Calculated values for point defects in crystals that contain phosphorus, maximum gap near the Fermi level, distance to the site's neighbours and change in volume per atom

The following table gives calculated maximum gap near the Fermi level, distance to the site's neighbours and change in volume per atom for 14 point defects in crystals that contain phosphorus. The calculations used PBEsol and were carried out in VASP 6.6.1.

| crystal | crystal structure | defect | max. gap near the Fermi level (eV) | mean distance to neighbours (Å) | change in volume (%) |
|---|---|---|---|---|---|
| Al3As2P | P3m1 | 8.33% Sn | 1.04 | 2.60 | 1.6 |
| CdP2 | I4_122 | S-doped, cell of 24 atoms | 0.51 | 2.18 | 1.2 |
| Al3GaAs2P2 | Pm | Pb-doped, cell of 32 atoms | 0.48 | 2.70 | 2.6 |
| Ga2InP3 | P3m1 | Sn-doped, cell of 24 atoms | 0.58 | 2.55 | 2.8 |
| GaAlP2 | P3m1 | N-doped, cell of 36 atoms | 0.92 | 2.04 | -3.1 |
| B3Sb2P | P3m1 | S-doped, +1% biaxial strain in the (0001) plane, cell of 24 atoms | 0.30 | 2.04 | -2.4 |
| Ga5As4P | R3m | 6.25% Bi | 0.23 | 2.62 | 1.8 |
| AlInP2 | R3m | 7.14% Ge, −2.4% biaxial strain in the (0001) plane | 0.61 | 2.50 | 1.0 |
| AlGaIn3P5 | Imm2 | 10% Se | 0.82 | 2.63 | 2.2 |
| AlBP2 | P-4m2 | Hg-doped, cell of 32 atoms | 0.29 | 2.45 | 0.5 |
| Al4InAs2P3 | Imm2 | Ge-doped, cell of 30 atoms | 0.90 | 2.42 | 0.2 |
| Al2Ga3InP6 | Pmm2 | Pb-doped, cell of 24 atoms | 0.59 | 2.65 | 3.3 |
| GaP | I-4m2 | 6.25% Sn, +2.4% biaxial strain in the (001) plane | 1.07 | 2.53 | 0.5 |
| AlP | wurtzite | 25% Sn | 0.79 | 2.62 | 7.9 |

In most rows, a larger change in volume per atom is paired with a larger distance to the site's neighbours. Treat this as a tendency, not a rule. A counterexample: AlP with 25% Sn (change in volume per atom 7.9 %, distance to the site's neighbours 2.62 Å) and Pb-doped Al3GaAs2P2 (change in volume per atom 2.6 %, distance to the site's neighbours 2.70 Å). The change in volume per atom of AlP with 25% Sn is larger, yet its distance to the site's neighbours is smaller.